Here we look at 10 crystals of space group P31m. Their formation energy and band gap were calculated in VASP with PBEsol, and the table below shows the results.

```
crystal,formation energy (eV/atom),band gap (eV)
Ge18SnC5,0.479,0.000
TiOsAs,-0.516,0.000
Mg3Si2GeSb6,0.108,0.000
Zn2Cd2TeSe2S,-0.541,0.796
GaIn5N6,-0.116,0.000
Fe3Co3NiPd2,0.088,0.000
Al3GaIn5Sb3As6,-0.173,0.000
ScAl3In2N6,-0.958,2.136
Zr2TaSi9C12,-0.065,0.000
Al2Ga3InP3N3,-0.458,0.000
```

The formation energy ranges from -0.958 eV/atom for ScAl3In2N6 up to 0.479 eV/atom for Ge18SnC5. Crystals with a larger band gap tend to have a lower formation energy. Averaged over the 3 crystals that contain aluminium, the formation energy comes to -0.530 eV/atom, compared with -0.080 eV/atom for the rest of the table.